## Table of calculated minimum direct gap, mean nearest-neighbour distance and ionisation energy: films that contain calcium

The table reports minimum direct gap, mean nearest-neighbour distance and ionisation energy for 12 films that contain calcium. These values were not measured but calculated, with PBEsol in Quantum ESPRESSO 7.5.

| crystal | crystal structure | film | minimum direct gap (eV) | mean nearest-neighbour distance (Å) | ionisation energy (eV) |
|---|---|---|---|---|---|
| CaSO4(100) | Cmcm | 3.5 Å | 5.2 | 1.63 | 7.2 |
| CaC2(010) | C2/c | 6.1 Å | 1.7 | 1.66 | 4.9 |
| CaMoO4(001) | – | 8 Å, O at the surface | 3.3 | 1.87 | 7.4 |
| CaZnF4(010) | Cmmm | 10.6 Å | 4.3 | 2.07 | 7.6 |
| Ca2IN(11-20) | R-3m | 7.5 Å | 1.4 | 2.50 | 3.5 |
| CaIn2P2(11-20) | P6_3/mmc | 8.0 Å | 0.6 | 2.57 | 4.0 |
| CaCd2P2(11-20) | P-3m1 | 4.3 Å | 1.2 | 2.61 | 4.7 |
| Ca3SeS2(11-20) | P-6m2 | 4.0 Å | 2.8 | 2.65 | 5.2 |
| CaLiP(10-10) | P-62m | 12.0 Å | 1.0 | 2.67 | 2.9 |
| CaMgSi(001) | Pnma | 4.1 Å | 0.5 | 2.71 | 2.7 |
| CaCd2Sb2(0001) | – | 8 Å, Cd at the surface | 0.6 | 2.84 | 4.2 |
| CaMg2Sb2(0001) | – | 8 Å, Mg at the surface | 1.6 | 2.85 | 4.0 |

Values of the mean nearest-neighbour distance range from 1.63 Å for CaSO4(100) to 2.85 Å for CaMg2Sb2(0001). An inverse relation between mean nearest-neighbour distance and minimum direct gap is seen: the crystals with a larger mean nearest-neighbour distance mostly show a smaller minimum direct gap. The tendency does not hold for CaMg2Sb2(0001) and CaIn2P2(11-20). With a mean nearest-neighbour distance of 2.85 Å, CaMg2Sb2(0001) exceeds CaIn2P2(11-20) (2.57 Å), but its minimum direct gap, 1.6 eV, is larger than that of CaIn2P2(11-20), 0.6 eV. The crystals CaSO4(100) and CaC2(010) have nearly the same mean nearest-neighbour distance (1.63 Å and 1.66 Å) but clearly different minimum direct gaps (5.2 eV and 1.7 eV).